Below are 6 crystals of space group P4_2/mnm with their density and birefringence. All values are calculated: PBE, run in VASP.

| crystal | density (g/cm³) | birefringence, extraordinary less ordinary index |
|---|---|---|
| SiO2 | 4.1 | 0.05 |
| CdF2 | 5.2 | 0.04 |
| HfO2 | 9.2 | 0.14 |
| BeSe | 4.0 | -0.03 |
| ZrO2 | 5.2 | 0.14 |
| MgF2 | 3.1 | 0.01 |

HfO2 has the highest density in the table, 9.2 g/cm³. MgF2 has the lowest, 3.1 g/cm³. Crystals with a higher density mostly have a higher birefringence too. Compare CdF2 and SiO2. The density of CdF2 is higher (5.2 g/cm³ against 4.1 g/cm³), but its birefringence, 0.04, is lower than that of SiO2, 0.05. Crystals that contain oxygen (3 of them) show a mean density of 6.2 g/cm³. The others show 4.1 g/cm³.